# A table of crystals of space group R3m that contain germanium with their volume per atom and density

Below are the volume per atom and density of 13 crystals of space group R3m that contain germanium. We calculated them with PBE, using VASP. Mean atomic mass comes from the chemical formula alone. No calculation was needed for it.

```
crystal     volume per atom (Å³)  mean atomic mass (u)  density (g/cm³)
Ge4TeS3                   24.489                 64.29              4.4
Si5GeSn2                  24.373                 56.31              3.8
Ge2Pb5C3                  23.959                121.73              8.4
Li2MgGe2Pb                22.579                 65.11              4.8
Ge3Pb3C2                  22.154                107.94              8.1
Si5Ge3                    21.541                 44.79              3.5
MgGeSeS                   20.802                 51.99              4.2
Si3GeO8                   18.230                 23.74              2.2
MgGeN2                    12.307                 31.24              4.2
HfGe2N4                   11.519                 54.25              7.8
Ge2SnN4                   11.424                 45.71              6.6
Ge2SiN4                    9.623                 32.77              5.7
GeC4                       8.225                 24.13              4.9
```

Here volume per atom and mean atomic mass mostly rise together. A larger volume per atom usually comes with a higher mean atomic mass. Si5GeSn2 is an exception. Its volume per atom is larger than that of Ge3Pb3C2 (24.373 Å³ against 22.154 Å³). Yet its mean atomic mass is lower: 56.31 u against 107.94 u.

Split the table in two. The 4 crystals that contain nitrogen have a mean volume per atom of 11.218 Å³. The others have a mean of 20.706 Å³. The largest volume per atom belongs to Ge4TeS3, with 24.489 Å³. The smallest volume per atom belongs to GeC4, with 8.225 Å³.